Maximum zone-centre phonon frequency without LO shift and Fermi velocity across a set of crystals that contain molybdenum

What follows is a table of 8 crystals that contain molybdenum together with their maximum zone-centre phonon frequency without LO shift and Fermi velocity. The values are not measured but calculated, using r2SCAN as implemented in the unnamed plane-wave code.

| crystal | max. phonon at Γ, no LO shift (cm⁻¹) | mean Fermi velocity (×10⁵ m/s) |
|---|---|---|
| WMo2 (CdI2 type) | 241.83 | 7.98 |
| NbWMo2 (P2/m) | 259.14 | 7.71 |
| NbMo2 (CdI2 type) | 236.31 | 7.65 |
| NbMo3 (Immm) | 267.65 | 7.36 |
| TaNbMo2 (P2/m) | 239.53 | 6.13 |
| Al2RhMo (P4/mmm) | 398.52 | 6.10 |
| AlMo3 (Cu3Au type) | 340.27 | 4.86 |
| Al2Mo (P4/mmm) | 380.04 | 4.43 |

Among these crystals the Fermi velocity is highest for WMo2, at 7.98 ×10⁵ m/s, and lowest for Al2Mo, at 4.43 ×10⁵ m/s. The Fermi velocity and the maximum zone-centre phonon frequency without LO shift tend to run in opposite directions: where the Fermi velocity is higher, the maximum zone-centre phonon frequency without LO shift is mostly lower.

A departure from this tendency is seen for WMo2 and NbMo2. Of the two, WMo2 has the higher Fermi velocity, 7.98 ×10⁵ m/s compared with 7.65 ×10⁵ m/s, whereas its maximum zone-centre phonon frequency without LO shift, 241.83 cm⁻¹, is higher than the 236.31 cm⁻¹ of NbMo2. Averaged over the 3 crystals that contain aluminium, the Fermi velocity comes to 5.13 ×10⁵ m/s, compared with 7.37 ×10⁵ m/s for the remainder.